### Crystals of space group I-42d: formation energy, volume per atom, elastic constant C33 and Debye temperature

We calculate the formation energy, volume per atom, elastic constant C33 and Debye temperature of 11 crystals of space group I-42d with SevenNet-0 in SevenNet, and the following table reports the results.

| crystal | formation energy (eV/atom) | volume per atom (Å³) | C33 (GPa) | elastic Debye temperature (K) |
|---|---|---|---|---|
| MgSiAs2 | -0.32 | 24.13 | 73.71 | 275.63 |
| LiGaSe2 | -0.92 | 24.25 | 44.73 | 219.86 |
| CdSiP2 | -0.23 | 21.68 | 79.95 | 297.96 |
| MgGeN2 | -0.61 | 12.07 | 182.33 | 593.77 |
| LiGaS2 | -1.03 | 20.45 | 60.42 | 322.10 |
| ZnBeS2 | -0.94 | 17.12 | 108.28 | 435.43 |
| MgGeAs2 | -0.29 | 25.53 | 56.81 | 217.84 |
| Ga2GeSe | -0.30 | 24.58 | 46.69 | 178.35 |
| CdGeP2 | -0.11 | 23.19 | 75.99 | 252.97 |
| Ga2GeS | -0.31 | 22.88 | 50.57 | 161.73 |
| BeGeN2 | -0.68 | 9.36 | 301.58 | 766.13 |

The Debye temperature spans a range from 161.73 K for Ga2GeS to 766.13 K for BeGeN2. On the whole, the elastic constant C33 grows with the Debye temperature, although the trend admits exceptions. One exception concerns LiGaSe2 and Ga2GeS: LiGaSe2 has the higher Debye temperature, 219.86 K compared with 161.73 K, but its elastic constant C33, 44.73 GPa, is lower than the 50.57 GPa of Ga2GeS. The mean Debye temperature is 220.51 K among the 4 crystals that contain gallium and 405.68 K among the others.